# Calculated volume per atom and density for crystals that contain palladium

Here are 9 crystals that contain palladium with their volume per atom and density. The values come from PBE calculations run in VASP. Mean atomic mass is listed for reference. It follows from the formula.

| crystal | structure | volume per atom (Å³) | mean atomic mass (u) | density (g/cm³) |
|---|---|---|---|---|
| VPdCl4 | P4/mmm | 22.96 | 49.86 | 3.61 |
| Pd4Os | Pm-3m | 21.19 | 123.18 | 9.65 |
| Ga2PdS2 | P-3m1 | 18.57 | 62.00 | 5.54 |
| AuPd3 | Im-3m | 18.57 | 129.06 | 11.54 |
| MgPd | CsCl type | 16.13 | 65.36 | 6.73 |
| PdRe | WC type | 14.83 | 146.31 | 16.38 |
| SrPd2B3 | Cmmm | 12.63 | 55.48 | 7.29 |
| Pd3PtB2 | P3m1 | 12.62 | 89.33 | 11.75 |
| PdB3 | Fd-3m | 12.13 | 34.71 | 4.75 |

Mean atomic mass and density tend to move together here. The crystals with a higher mean atomic mass mostly show a higher density. This does not hold for VPdCl4 and PdB3, though: the mean atomic mass of VPdCl4 is higher (49.86 u compared with 34.71 u), yet its density is lower than that of PdB3 (3.61 g/cm³ compared with 4.75 g/cm³). The atoms of VPdCl4 take up more room than those of PdB3 (22.96 Å³ against 12.13 Å³ per atom). That alone makes VPdCl4 the less dense crystal, even though its atoms are heavier, because density is mean atomic mass over volume per atom. PdRe has the highest density in the table at 16.38 g/cm³, and VPdCl4 the lowest at 3.61 g/cm³.

With PBE, volumes typically come out slightly too large, and densities slightly too small as a result.